This memo covers 7 elemental crystals. Their density and volume per atom were calculated with the unnamed code using PBEsol, and the results are tabulated below.

| crystal | density (g/cm³) | volume per atom (Å³) |
|---|---|---|
| Co (Cmcm) | 9.39 | 10.4 |
| Co (bcc) | 9.21 | 10.6 |
| S (R-3) | 2.26 | 23.6 |
| Sc (P6_3/mmc) | 3.17 | 23.6 |
| La (C2/c) | 6.88 | 33.5 |
| As (I4_132) | 3.03 | 41.1 |
| Rb (fcc) | 1.63 | 86.9 |

There is a general tendency for the density to be lower where the volume per atom is larger. This does not hold for every pair. La has the larger volume per atom (33.5 Å³ against 23.6 Å³ for S), yet its density is higher: 6.88 g/cm³ against 2.26 g/cm³. La is the denser of the two despite its larger volume per atom, because its atoms are heavier on average: 138.91 u against 32.06 u for S. Co (Cmcm) shows the highest density in the table, at 9.39 g/cm³, whilst Rb shows the lowest, at 1.63 g/cm³.